### Calculated distance to the site's neighbours, substitution energy and change in volume per atom for point defects in crystals that contain zinc

Calculations with rev-vdW-DF2 in VASP were carried out for 8 point defects in crystals that contain zinc, and the resulting distance to the site's neighbours, substitution energy and change in volume per atom are tabulated below.

| crystal | crystal structure | defect | mean distance to neighbours (Å) | substitution energy (eV) | change in volume (%) |
|---|---|---|---|---|---|
| Zn3In2S6 | P3m1 | Li-doped, cell of 33 atoms | 2.38 | -1.03 | 0.05 |
| ZnSnTeSe | P3m1 | Cu-doped, cell of 32 atoms | 2.53 | 1.12 | -0.97 |
| ZnSnS2 | R-3m | N-doped, cell of 32 atoms | 1.92 | 1.47 | -6.57 |
| ZnSnPb2O5 | P3m1 | Cl-doped, cell of 36 atoms | 2.81 | 1.87 | 6.21 |
| ZnCdHgS3 | C2 | Ga-doped, cell of 24 atoms | 2.34 | 0.70 | -0.37 |
| ZnPb2O3 | P4mm | Ag-doped, cell of 24 atoms | 2.14 | 2.07 | -0.57 |
| MgZnCl4 | P-4m2 | Li-doped, cell of 24 atoms | 2.33 | 2.86 | -1.39 |
| ZnPbS2 | R3m | Br-doped, cell of 28 atoms | 2.73 | 0.14 | 2.01 |

- A tendency is seen for the change in volume per atom to be larger in crystals whose distance to the site's neighbours is larger.
- Cu-doped ZnSnTeSe does not follow this tendency. Compared with Ga-doped ZnCdHgS3, it has the larger distance to the site's neighbours (2.53 Å against 2.34 Å), but the smaller change in volume per atom (-0.97 % against -0.37 %).
- Averaged over the 3 crystals that contain lead, the distance to the site's neighbours is 2.56 Å. Over the other crystals it is 2.30 Å.
- The distance to the site's neighbours ranges from 1.92 Å for N-doped ZnSnS2 to 2.81 Å for Cl-doped ZnSnPb2O5.